Minimum optical phonon frequency, maximum zone-centre phonon frequency without LO shift and mean nearest-neighbour distance across a set of crystals that contain nickel

Using LAMMPS at the rigid-ion Morse level, we computed the minimum optical phonon frequency, maximum zone-centre phonon frequency without LO shift and mean nearest-neighbour distance of 10 crystals that contain nickel. The table collects these results.

```
crystal	structure	min. optical phonon at Γ (cm⁻¹)	max. phonon at Γ, no LO shift (cm⁻¹)	mean nearest-neighbour distance (Å)
MgNiO2	R-3m	209.57	705.8	2.1037
Al2NiO4	spinel	198.50	957.6	1.9159
Mg4NiO5	C2/m	174.76	665.8	2.1095
TiNi4GeO8	F-43m	158.18	865.1	1.8548
Ti2CoNiO6	R3	153.20	795.9	1.9268
TiNi4SiO8	F-43m	150.63	880.9	1.8105
Ti2ZnNiO6	R3	149.78	800.5	1.9233
CoNi5O6	P-3m1	86.67	716.8	2.0979
SrNiSi2O6	C2/c	84.88	959.4	1.7261
Mg3NiSi2O8	Pmc2_1	63.77	912.8	1.7351
```

The mean nearest-neighbour distance ranges from 1.7261 Å for SrNiSi2O6 to 2.1095 Å for Mg4NiO5. Crystals with a larger mean nearest-neighbour distance mostly have a lower maximum zone-centre phonon frequency without LO shift, although this is a tendency rather than a strict rule. Al2NiO4 and TiNi4SiO8 go against this. The mean nearest-neighbour distance is larger for Al2NiO4 (1.9159 Å) than for TiNi4SiO8 (1.8105 Å), whereas the maximum zone-centre phonon frequency without LO shift of Al2NiO4, 957.6 cm⁻¹, is higher than that of TiNi4SiO8, 880.9 cm⁻¹.